Included here are 15 selenium interstitials in crystals that contain selenium, each with its maximum shift of a host atom and gap between filled and empty levels. The calculations were carried out in VASP at the PBE+D3(BJ) level.

| crystal | crystal structure | defect | max. shift of a host atom (Å) | gap between filled and empty levels (eV) |
|---|---|---|---|---|
| W5Se4S6 | Cm | Se interstitial, cell of 31 atoms | 0.456 | 0.87 |
| Hf2SeS3 | P3m1 | Se interstitial, cell of 25 atoms | 1.199 | 0.59 |
| ZrHf2Se3S3 | P3m1 | Se interstitial, cell of 37 atoms | 1.234 | 0.47 |
| Sn2Se3S | Pm | Se interstitial, cell of 25 atoms | 0.606 | 0.44 |
| GaIn5Se5S | P3m1 | Se interstitial, cell of 37 atoms | 1.013 | 0.34 |
| Mo2SeS3 | Pmm2 | Se interstitial, cell of 25 atoms | 0.980 | 0.22 |
| BiSb3Te3Se3 | R3m | Se interstitial, cell of 31 atoms | 0.916 | 0.13 |
| Se | P3_221 | Se interstitial, cell of 28 atoms | 1.044 | 0.13 |
| Sb2Se3 | R-3m | Se interstitial, cell of 36 atoms | 1.166 | 0.07 |
| WMoSe4 | P-6m2 | Se interstitial, cell of 25 atoms | 0.324 | 0.00 |
| Sb2Te2Se | R-3m | Se interstitial, +2% biaxial strain in the (0001) plane, cell of 36 atoms | 0.972 | 0.00 |
| MoSeS | P-6m2 | Se interstitial, cell of 37 atoms | 1.581 | 0.00 |
| WMoSe2S2 | P-6m2 | Se interstitial, cell of 25 atoms | 0.975 | 0.00 |
| MoSe2 | P6_3/mmc | Se interstitial, cell of 25 atoms | 0.309 | 0.00 |
| Sn2SeS3 | C2/m | Se interstitial, cell of 25 atoms | 2.063 | 0.00 |

No consistent link between gap between filled and empty levels and maximum shift of a host atom is apparent in these data. Splitting the table, the 9 crystals that contain sulfur average 0.33 eV in gap between filled and empty levels, and the remainder 0.06 eV.